Below are the volume per atom and band gap of 10 crystals of space group Amm2. They were calculated, not measured. The method was r2SCAN+D3(BJ)-ATM, and the program was the unnamed code.

| crystal | volume per atom (Å³) | band gap (eV) |
|---|---|---|
| Ba3ZrTi2O9 | 13.375 | 2.53 |
| Ba2HfTiO6 | 13.807 | 3.26 |
| Ga3InAsP3 | 21.961 | 1.38 |
| GaAl3As4 | 22.608 | 1.61 |
| Ga4SbAs2P | 23.327 | 0.23 |
| AlCuTe2 | 25.191 | 0.00 |
| LiAlTe2 | 26.614 | 0.00 |
| AlAgTe2 | 27.382 | 0.00 |
| NaAlTe2 | 28.167 | 0.00 |
| In4SbAs2P | 29.090 | 0.00 |

Crystals with a larger volume per atom mostly have a smaller band gap. Ba2HfTiO6 and Ba3ZrTi2O9 go against this tendency. Ba2HfTiO6 has the larger volume per atom, 13.807 Å³ against 13.375 Å³. Yet its band gap is larger, 3.26 eV against 2.53 eV. Taken together, the 4 crystals that contain tellurium average 0.00 eV in band gap. The remaining crystals average 1.50 eV.